Calculated gap between filled and empty levels and defect formation energy of point defects in crystals that contain indium

For 6 point defects in crystals that contain indium, the table gives the gap between filled and empty levels and defect formation energy. These are calculated values, obtained with PBEsol in Quantum ESPRESSO.

| crystal | crystal structure | defect | gap between filled and empty levels (eV) | defect formation energy (eV) |
|---|---|---|---|---|
| YSc2InN4 | I-4m2 | Y-on-In antisite, cell of 32 atoms | 0.52 | −4.081 |
| In2AsP | P-4m2 | Cu interstitial, cell of 33 atoms | 0.00 | 1.544 |
| Al2In2SbAs3 | R3m | In-on-Sb antisite, cell of 32 atoms | 0.00 | 0.747 |
| Ga2In2As3P | Fmm2 | Ga-on-In antisite, −1% biaxial strain in the (010) plane, cell of 32 atoms | 0.06 | −0.330 |
| AlInAsP | Pmm2 | P-on-As antisite, cell of 32 atoms | 1.03 | −0.162 |
| ScInN2 | P2/m | In vacancy (site 2 of 2), cell of 23 atoms | 0.00 | 4.927 |

On the whole, a larger gap between filled and empty levels goes with a lower defect formation energy, but not in every case. One exception is the P-on-As antisite in AlInAsP, with a gap between filled and empty levels of 1.03 eV and a defect formation energy of −0.162 eV, compared with the Y-on-In antisite in YSc2InN4, with a gap between filled and empty levels of 0.52 eV and a defect formation energy of −4.081 eV. Its gap between filled and empty levels is larger, but its defect formation energy is higher.

All defects here are neutral. Their energies refer to atoms exchanged with the pure elements.